## Table of bulk modulus, shear modulus and mean nearest-neighbour distance for crystals that contain selenium

For 12 crystals that contain selenium, the bulk modulus, shear modulus and mean nearest-neighbour distance were calculated with MACE-MPA-0, using MACE, and are listed below.

```
crystal             bulk modulus (GPa)  shear modulus (GPa)  mean nearest-neighbour distance (Å)
CdCu2SnSeS3 (Cm)                    57                   20                                 2.39
Zn2TeSe (Pmn2_1)                    49                   22                                 2.54
NdSe (rock salt)                    68                   27                                 2.99
CaMn4ZnSe8 (F-43m)                  56                   10                                 2.57
Mg2InCuSe4 (P1)                     44                   16                                 2.52
CdHg2Se2S (Imm2)                    41                   13                                 2.64
TaSeO (Cmmm)                       134                   63                                 2.24
Zr5Se3S (Cm)                        82                   39                                 2.74
Ga2SiSe (I-42d)                     54                   23                                 2.44
Ge4Te2SeS (P2/m)                    56                   33                                 2.83
La8Te3Se3N4 (Pm)                    54                   24                                 2.64
GaBiSb2Se6 (P1)                     13                    6                                 2.54
```

The bulk modulus ranges from 13 GPa for GaBiSb2Se6 to 134 GPa for TaSeO. The bulk modulus and the shear modulus tend to rise together: where the bulk modulus is higher, the shear modulus is mostly higher as well. The tendency does not hold for CaMn4ZnSe8 compared with Zn2TeSe. Although the bulk modulus of CaMn4ZnSe8 is higher, at 56 GPa against 49 GPa, its shear modulus of 10 GPa is lower than the 22 GPa of Zn2TeSe. CdCu2SnSeS3 and La8Te3Se3N4 form another exception. Of the two, CdCu2SnSeS3 has the higher bulk modulus, 57 GPa against 54 GPa, but its shear modulus of 20 GPa is lower than the 24 GPa of La8Te3Se3N4.